**Crystals of space group P-6m2 that contain ruthenium: c-axis product of resistivity and mean free path, basal-plane Drude plasma energy and density**

We calculated the c-axis product of resistivity and mean free path, basal-plane Drude plasma energy and density of 7 crystals of space group P-6m2 that contain ruthenium. The method was PBE, and the program was VASP 6.6.1.

\begin{tabular}{lrrr}
\hline
crystal & c-axis product of resistivity and mean free path (×10⁻¹⁶ Ω m²) & basal-plane Drude plasma energy (eV) & density (g/cm³) \\
\hline
ZrRuN2 & 31.67 & 4.38 & 8.2 \\
Ni2CuRu & 7.56 & 5.87 & 9.7 \\
Co2NiRu & 8.48 & 6.05 & 9.8 \\
Co3Ru & 9.18 & 6.14 & 9.8 \\
NiIrRu2 & 6.59 & 6.38 & 14.0 \\
RuRe & 4.96 & 6.63 & 16.6 \\
IrRu & 5.31 & 7.83 & 17.2 \\
\hline
\end{tabular}

There is a tendency for basal-plane Drude plasma energy and density to move in the same direction. Crystals with a higher basal-plane Drude plasma energy mostly show a higher density.